Crystals of space group Pm-3n: density and volume per atom

The table lists the density and volume per atom of 11 crystals of space group Pm-3n, calculated with LDA in the unnamed plane-wave code. The mean atomic mass listed in the table is obtained from the formula and does not depend on the calculations.

| crystal | density (g/cm³) | mean atomic mass (u) | volume per atom (Å³) |
|---|---|---|---|
| Fe | 9.46 | 55.8 | 9.81 |
| Mn | 9.01 | 54.9 | 10.13 |
| Cu | 9.45 | 63.5 | 11.17 |
| Mo3Si | 9.29 | 79.0 | 14.12 |
| Pd | 12.14 | 106.4 | 14.56 |
| Al | 2.76 | 27.0 | 16.23 |
| Nb3Sn | 9.28 | 99.4 | 17.79 |
| As | 6.74 | 74.9 | 18.45 |
| Ge | 6.52 | 72.6 | 18.49 |
| Na | 1.14 | 23.0 | 33.62 |
| K | 1.00 | 39.1 | 65.14 |

K and Fe mark the two ends of the volume per atom range, at 65.14 Å³ and 9.81 Å³ respectively. Density and volume per atom are negatively correlated in this set: crystals whose density is higher mostly have a smaller volume per atom.

One exception concerns Pd and Mn. The density is higher for Pd (12.14 g/cm³) than for Mn (9.01 g/cm³), whereas the volume per atom is larger for Pd (14.56 Å³) than for Mn (10.13 Å³). Compared with Mn, Pd has a larger volume per atom and yet a higher density. Its atoms are heavier on average (106.4 u against 54.9 u), and because density equals mean atomic mass over volume per atom, this fully accounts for the result.